Table of substitution energy, distance to the site's neighbours and change in volume per atom, calculated with PET-OMat-S in UPET, covering 10 point defects in crystals that contain niobium.

| crystal | crystal structure | defect | substitution energy (eV) | mean distance to neighbours (Å) | change in volume (%) |
|---|---|---|---|---|---|
| TaNbSi2C4 | P3m1 | In-doped, cell of 32 atoms | 1.75 | 2.21 | 2.837 |
| Li2TaNbO6 | R3 | Pt-doped, cell of 40 atoms | 6.38 | 2.28 | 1.742 |
| Nb3Ga | Pm-3n | Pb-doped, cell of 32 atoms | 1.14 | 3.01 | 1.587 |
| NbAl2Ru | I-4m2 | Ag-doped, cell of 32 atoms | 1.31 | 2.85 | 1.430 |
| Ta2Nb4C3 | Cm | Sn-doped, cell of 27 atoms | 2.93 | 2.45 | 0.678 |
| Nb3Pt | Pm-3n | Ta-doped, cell of 32 atoms | -0.04 | 3.02 | -0.018 |
| Ca2Nb2O7 | Fd-3m | Ta-doped, cell of 44 atoms | -1.27 | 1.99 | -0.178 |
| Ta3Nb | Fm-3m | Ti-doped, cell of 32 atoms | 0.14 | 2.87 | -0.193 |
| HfNbC2 | Pmmm | Ti-doped, +0.8% biaxial strain in the (100) plane, cell of 32 atoms | 0.37 | 2.25 | -0.584 |
| TaNb3CN3 | P4mm | Ti-doped, cell of 32 atoms | -1.23 | 2.21 | -0.585 |

The highest substitution energy in the table is that of Pt-doped Li2TaNbO6 (6.38 eV), the lowest that of Ta-doped Ca2Nb2O7 (-1.27 eV). The substitution energy broadly follows the change in volume per atom: a larger change in volume per atom usually comes with a higher substitution energy. Against the trend, Pb-doped Nb3Ga has a substitution energy of 1.14 eV, lower than the 2.93 eV of Sn-doped Ta2Nb4C3, even though its change in volume per atom of 1.587 % is larger than the 0.678 % of Sn-doped Ta2Nb4C3.

All defects here are neutral, and their energies are for exchange of atoms with the pure elements.